Table of Fermi velocity and density of states near the Fermi level for crystals of two elements

Calculations with RPBE in GPAW gave the Fermi velocity and density of states near the Fermi level of 6 crystals of two elements, which are collected in this table. The calculations used structures previously relaxed with LDA. The column of mean atomic mass was derived from the formulas alone.

```
crystal             mean Fermi velocity (×10⁵ m/s)  DOS within 0.2 eV of the Fermi level (states/eV per atom)  mean atomic mass (u)
TaC (R-3m)                                     2.9                                                       0.40                    96
MnPd3 (Cu3Au type)                             3.4                                                       0.94                    94
MnNi3 (Cu3Au type)                             2.5                                                       1.06                    58
PbC (R-3m)                                     7.7                                                       0.34                   110
MnZn3 (Cu3Au type)                             4.5                                                       0.50                    63
MnPt3 (Cu3Au type)                             4.1                                                       0.80                   160
```

Of the crystals in the table, MnNi3 had the highest density of states near the Fermi level, at 1.06 states/eV per atom, and PbC the lowest, at 0.34 states/eV per atom. Where the density of states near the Fermi level was higher, the Fermi velocity was usually lower. The tendency did not hold for MnPt3 and TaC. MnPt3 had a density of states near the Fermi level of 0.80 states/eV per atom and a Fermi velocity of 4.1 ×10⁵ m/s, while TaC had 0.40 states/eV per atom and 2.9 ×10⁵ m/s, so the higher density of states near the Fermi level came with the higher Fermi velocity.